The table lists the maximum zone-centre phonon frequency without LO shift, Debye temperature, bulk modulus and Poisson's ratio of 8 crystals of space group Imm2. The values were calculated with PET-OMat-S in UPET.

\begin{tabular}{lrrrr}
\hline
crystal & max. phonon at Γ, no LO shift (cm⁻¹) & elastic Debye temperature (K) & bulk modulus (GPa) & Poisson's ratio \\
\hline
Bi3N5 & 557.4 & 230 & 92.7 & 0.37 \\
MgHg2S3 & 328.4 & 200 & 51.1 & 0.35 \\
ZnCd2Hg2S5 & 275.8 & 208 & 54.3 & 0.35 \\
CoNi2Pt2 & 248.2 & 340 & 202.8 & 0.32 \\
Zn3Te2Se & 197.4 & 224 & 46.5 & 0.29 \\
Hf2MoCN2 & 658.5 & 501 & 256.8 & 0.27 \\
GaIn2Sb2P & 287.3 & 229 & 44.7 & 0.27 \\
Al3SbAs2 & 342.9 & 343 & 60.2 & 0.25 \\
\hline
\end{tabular}

The bulk modulus and the Debye temperature tend to rise together. A higher bulk modulus usually goes with a higher Debye temperature. The tendency does not hold for MgHg2S3 and GaIn2Sb2P. The bulk modulus of MgHg2S3 is higher: 51.1 GPa against 44.7 GPa. But its Debye temperature is lower: 200 K against 229 K. Hf2MoCN2 has the highest bulk modulus in the table (256.8 GPa). The lowest belongs to GaIn2Sb2P (44.7 GPa).